# Calculated effective hole mass and formation energy for crystals of space group P3m1

For 16 crystals of space group P3m1, the effective hole mass and formation energy were calculated with PBE, using Quantum ESPRESSO 7.5. The results are collected in the table that follows. The mean atomic mass in the table is not a result of the calculations. It follows directly from the chemical formula.

| crystal | mean atomic mass (u) | hole mass (mₑ) | formation energy (eV/atom) |
|---|---|---|---|
| Cs3SbAsBr9 | 93.90 | 1.373 | −1.25 |
| Mg3Zn2CdTe6 | 90.14 | 0.342 | −0.65 |
| ZnPbS2 | 84.17 | 0.621 | −0.53 |
| MgZn2Hg3S6 | 79.10 | 0.194 | −0.54 |
| Zn8Te3Se4S | 78.36 | 0.252 | −0.58 |
| GaIn2P3 | 65.38 | 0.119 | −0.27 |
| GaInP2 | 61.62 | 0.171 | −0.29 |
| Ba2SrZr2SnO9 | 53.83 | 1.236 | −2.89 |
| NaLiSe2 | 46.97 | 1.012 | −0.83 |
| AlGa5In2N8 | 44.83 | 0.562 | −0.38 |
| GaAlP2 | 39.66 | 0.315 | −0.53 |
| YGaBN3 | 35.24 | 0.616 | −0.37 |
| Al3InN4 | 31.47 | 0.713 | −0.93 |
| Al2GaBN4 | 23.82 | 0.756 | −0.84 |
| YAl3B2N6 | 22.96 | 0.774 | −0.83 |
| Li4S3O | 17.49 | 1.196 | −1.01 |

The spread in effective hole mass is bounded by GaIn2P3, at 0.119 mₑ, and Cs3SbAsBr9, at 1.373 mₑ. As a rule, though not without exceptions, the effective hole mass falls as the formation energy rises. The tendency does not hold everywhere. For YGaBN3, the formation energy is −0.37 eV/atom, above the −0.54 eV/atom of MgZn2Hg3S6, but the effective hole mass of YGaBN3, 0.616 mₑ, is larger than that of MgZn2Hg3S6, 0.194 mₑ. The 3 crystals that contain phosphorus have a mean effective hole mass of 0.202 mₑ, the others one of 0.742 mₑ.